Minimum direct gap and mean nearest-neighbour distance across a set of films with (100) faces that contain sulfur

Here we look at 11 films with (100) faces that contain sulfur. For each one, the table gives the minimum direct gap and mean nearest-neighbour distance, calculated with PBEsol using the unnamed code.

| crystal | crystal structure | film | minimum direct gap (eV) | mean nearest-neighbour distance (Å) |
|---|---|---|---|---|
| InAg2BS4(100) | I-4 | 8.3 Å | 1.23 | 2.1016 |
| Ag2S3(100) | Fdd2 | 12.0 Å | 0.97 | 2.2137 |
| Y10S2O13(100) | – | 11 Å, S at the surface | 2.21 | 2.2303 |
| Cu2GeTeS2(100) | Imm2 | 3.9 Å | 0.32 | 2.2470 |
| SrCu2SiS4(100) | I-42m | 6.1 Å | 1.53 | 2.2859 |
| Mg2AlAgS4(100) | I-42m | 8.5 Å | 1.76 | 2.2898 |
| SrS3(100) | Aea2 | 16.9 Å | 0.92 | 2.2949 |
| MgCdHg3S5(100) | Imm2 | 8.3 Å | 1.14 | 2.4563 |
| Cd3SeS2(100) | Imm2 | 4.2 Å | 2.02 | 2.4653 |
| KAuS(100) | Cmcm | 15.7 Å | 1.92 | 2.5895 |
| InTlS2(100) | I4/mcm | 7.7 Å | 1.32 | 2.6577 |

In this table, the mean nearest-neighbour distance and the minimum direct gap do not seem to be related in any clear way. Of all the crystals in the table, InTlS2(100) has the largest mean nearest-neighbour distance, at 2.6577 Å, and InAg2BS4(100) has the smallest mean nearest-neighbour distance, at 2.1016 Å. For Y10S2O13(100) the mean nearest-neighbour distance is 2.2303 Å, and for Cu2GeTeS2(100) it is 2.2470 Å, which is very close. The minimum direct gap of the two is not close at all: 2.21 eV compared with 0.32 eV.